# Computed values of mean nearest-neighbour distance and lattice parameter c for crystals with the wurtzite structure

The table below contains 10 crystals with the wurtzite structure, together with their mean nearest-neighbour distance and lattice parameter c as calculated in GPAW 26.7.0 with PBEsol+D3.

```
crystal  mean nearest-neighbour distance (Å)   c (Å)
AlN                                   1.8891  4.9806
GaN                                   1.9644  5.2350
InN                                   2.1442  5.6894
BeSe                                  2.2099  5.9421
ZnS                                   2.2978  6.1465
LiBr                                  2.4859  6.4389
GaAs                                  2.4475  6.5812
MgSe                                  2.5419  6.6751
ZnTe                                  2.5965  6.9559
InSb                                  2.7951  7.4953
```

The lattice parameter c ranges from 4.9806 Å for AlN to 7.4953 Å for InSb. As a general tendency, the mean nearest-neighbour distance is larger where the lattice parameter c is larger. One exception concerns GaAs and LiBr. The lattice parameter c is larger for GaAs (6.5812 Å) than for LiBr (6.4389 Å), while the mean nearest-neighbour distance of GaAs, at 2.4475 Å, is smaller than that of LiBr, at 2.4859 Å. Averaged over the 3 crystals that contain nitrogen, the lattice parameter c is 5.3017 Å. For the remaining crystals the mean is 6.6050 Å.